The mean nearest-neighbour distance, density and formation energy of crystals that contain silicon

The table lists the mean nearest-neighbour distance, density and formation energy of 7 crystals that contain silicon, all calculated with PET-OMAD-S in UPET 0.3.1.

```
crystal           mean nearest-neighbour distance (Å)  density (g/cm³)  formation energy (eV/atom)
AlSi (Cmmm)                                    2.6502              3.0                       0.194
HfTi2SiS8 (Pmma)                               2.3558              4.0                      -1.085
Y3Si6N11 (P4bm)                                1.8135              4.1                      -1.475
HfSi2N4 (P2_1/m)                               1.7792              5.6                      -1.280
HfTiSi2Ge2 (C2)                                2.6244              7.6                      -0.548
WSiGe (Cmmm)                                   2.6282             11.1                      -0.211
Pt2SiSn (Pmc2_1)                               2.4360             12.8                      -0.559
```

Crystals with a larger mean nearest-neighbour distance mostly have a higher formation energy as well. Compare Y3Si6N11 with HfSi2N4: a larger mean nearest-neighbour distance for Y3Si6N11 (1.8135 Å against 1.7792 Å) comes with a lower formation energy (-1.475 eV/atom against -1.280 eV/atom).